We calculated the effective electron mass and band gap of 6 single layers that contain bromine with GLLB-SC in GPAW 26.7.0. The table reports the results. Before these calculations, the structures were relaxed with r2SCAN.

\begin{tabular}{lrr}
\hline
crystal & electron mass (mₑ) & band gap (eV) \\
\hline
Mg2IBr3 & 0.353 & 6.37 \\
In2BrCl & 0.374 & 4.18 \\
Mg2Br3Cl & 0.396 & 6.72 \\
CdBr2 & 0.435 & 5.52 \\
HfBr2 & 0.448 & 1.54 \\
HgBr2 & 0.640 & 3.87 \\
\hline
\end{tabular}

Among these crystals, Mg2Br3Cl reaches the largest band gap. The crystal with the smallest band gap is HfBr2. The effective electron mass mostly falls as the band gap rises. Mg2Br3Cl and Mg2IBr3 form an exception. The band gap of Mg2Br3Cl (6.72 eV) is larger than that of Mg2IBr3 (6.37 eV). Even so, the effective electron mass of Mg2Br3Cl (0.396 mₑ) is larger than that of Mg2IBr3 (0.353 mₑ).